Maximum shift of a host atom, defect formation energy and outward shift of the neighbours of germanium vacancies

This table covers 7 germanium vacancies. For each, the maximum shift of a host atom, defect formation energy and outward shift of the neighbours were computed with MACE-MPA-0. MACE was used.

| crystal | crystal structure | defect | max. shift of a host atom (Å) | defect formation energy (eV) | mean outward shift of neighbours (Å) |
|---|---|---|---|---|---|
| Cr3Ge | Pm-3n | Ge vacancy, cell of 31 atoms | 0.094 | 2.73 | -0.094 |
| SiGeO4 | P2_12_12 | Ge vacancy, cell of 23 atoms | 0.134 | 9.72 | 0.057 |
| Si5Ge7 | Cm | Ge vacancy (site 7 of 7), cell of 23 atoms | 0.345 | 2.12 | -0.277 |
| Ge | diamond | Ge vacancy, cell of 31 atoms | 0.350 | 1.77 | -0.350 |
| SiGe | Cm | Ge vacancy (site 1 of 5), cell of 29 atoms | 0.373 | 2.13 | -0.326 |
| SiGe2Sn | P3m1 | Ge vacancy (next to 3 Ge and 1 Sn), cell of 31 atoms | 0.494 | 1.77 | -0.224 |
| Si4Ge4SnC | Cm | Ge vacancy (site 1 of 4), cell of 29 atoms | 0.638 | 0.64 | -0.420 |

- The outward shift of the neighbours ranges from -0.420 Å for the Ge vacancy in Si4Ge4SnC to 0.057 Å for the Ge vacancy in SiGeO4.
- A tendency is seen between outward shift of the neighbours and defect formation energy. Where the outward shift of the neighbours is larger, the defect formation energy is mostly higher too.
- The Ge vacancy in SiGe2Sn is an exception. Its outward shift of the neighbours is larger than that of the Ge vacancy in SiGe (-0.224 Å against -0.326 Å). Yet its defect formation energy, 1.77 eV, is lower than that of the Ge vacancy in SiGe, 2.13 eV.

The defects carry no charge. Energies are stated for exchange of atoms with the pure elements.